The following table summarizes calculated surface energy and electron affinity for 18 films that contain sulfur. The calculations employed r2SCAN as implemented in VASP.

| crystal | crystal structure | film | surface energy (J/m²) | electron affinity (eV) |
|---|---|---|---|---|
| Ag3PS4(100) | Pmn2_1 | 3.8 Å | 0.43 | 3.42 |
| Cd3SeS2(100) | Imm2 | 4.2 Å | 0.36 | 3.70 |
| Pb2SeS(100) | P4/nmm | 8.5 Å | 0.27 | 3.26 |
| Cd4HgS5(11-20) | R3m | 4.1 Å | 0.35 | 3.87 |
| ZrHfS4(100) | I-4m2 | 5.1 Å | 0.30 | 4.89 |
| K2S(111) | antifluorite | 12.7 Å | 0.20 | 0.78 |
| CdHgTeS(11-20) | R3m | 6.7 Å | 0.24 | 4.00 |
| BiS2(001) | C2/m | 13.2 Å | 0.16 | 3.71 |
| KBiS2(10-10) | R-3m | 7.2 Å | 0.53 | 4.19 |
| Hg2TeS(11-20) | R3m | 8.8 Å | 0.09 | 4.40 |
| NaLuS2(11-20) | R-3m | 3.9 Å | 0.76 | 2.43 |
| Cd4TeS3(11-20) | R-3m | 7.8 Å | 0.51 | 4.63 |
| ZnCd2SeS2(100) | I-4m2 | 4.1 Å | 0.36 | 3.53 |
| HgS(110) | zinc blende | 16.6 Å | 0.22 | 5.22 |
| RbYS2(11-20) | R-3m | 6.1 Å | 0.76 | 2.09 |
| CaSO4(100) | Cmcm | 3.5 Å | 0.43 | 1.59 |
| CsCSN(100) | Pnma | 7.9 Å | 0.13 | 0.91 |
| SnSb2Te2S2(10-11) | R-3m | 3.5 Å | 0.34 | 4.56 |

Averaged over the 4 crystals that contain mercury, the surface energy is 0.22 J/m². The other crystals average 0.40 J/m². For the crystals listed, the surface energy shows no evident dependence on the electron affinity.